Below are density of states near the Fermi level and formation energy of 10 crystals of three elements, calculated with PBEsol using VASP. The mean atomic mass column is taken from the formula, not calculated.

```
crystal,structure,DOS within 0.2 eV of the Fermi level (states/eV per atom),mean atomic mass (u),formation energy (eV/atom)
Si4Ge5C,R3m,0.06,48.75,0.262
Au5Br4F,I4/mmm,0.35,132.35,0.074
MgZnCu2,Heusler,0.26,54.19,-0.092
TaAlCu2,P4mm,0.38,83.76,-0.127
Ga4AsN3,Cm,0.08,49.48,-0.251
MnAlNi6,P4/mmm,0.94,54.26,-0.271
VFeGe,P-62m,0.66,59.81,-0.286
ZrNiSi2,P4/mmm,0.47,51.52,-0.566
Na2HgCl3,P-3m1,0.75,58.82,-1.231
NbVO4,Cmmm,0.57,34.64,-2.590
```

Si4Ge5C tops the table in formation energy with 0.262 eV/atom, while NbVO4 sits at the bottom with -2.590 eV/atom. Where the formation energy is higher, the density of states near the Fermi level is mostly lower. MnAlNi6 and NbVO4 go against this: MnAlNi6 has the higher formation energy (-0.271 eV/atom vs -2.590 eV/atom), yet its density of states near the Fermi level is higher (0.94 states/eV per atom vs 0.57 states/eV per atom). Ga4AsN3 and Au5Br4F go against the trend too. The formation energy is higher for Au5Br4F (0.074 eV/atom against -0.251 eV/atom), but the density of states near the Fermi level of Au5Br4F is higher (0.35 states/eV per atom against 0.08 states/eV per atom).